Tabulated density of states near the Fermi level and mean nearest-neighbour distance of crystals of space group Pmm2

This table collects the density of states near the Fermi level and mean nearest-neighbour distance of 6 crystals of space group Pmm2. Each value was calculated in VASP with PBEsol.

| crystal | DOS within 0.2 eV of the Fermi level (states/eV per atom) | mean nearest-neighbour distance (Å) |
|---|---|---|
| InAg5SnSb | 0.311 | 2.9217 |
| Zn5Cd3 | 0.259 | 2.7598 |
| MnCoCu5Pd | 0.620 | 2.5177 |
| HfSiSnC | 0.693 | 2.1630 |
| TiMoC2 | 0.858 | 2.1608 |
| NbV3C2N2 | 0.727 | 2.0812 |

For most pairs of crystals, the one with the higher density of states near the Fermi level has the smaller mean nearest-neighbour distance. InAg5SnSb and Zn5Cd3 run against this tendency. InAg5SnSb has the higher density of states near the Fermi level of the two (0.311 states/eV per atom and 0.259 states/eV per atom), while its mean nearest-neighbour distance is larger (2.9217 Å and 2.7598 Å). Of all entries, InAg5SnSb shows the largest mean nearest-neighbour distance and NbV3C2N2 the smallest, with values of 2.9217 Å and 2.0812 Å.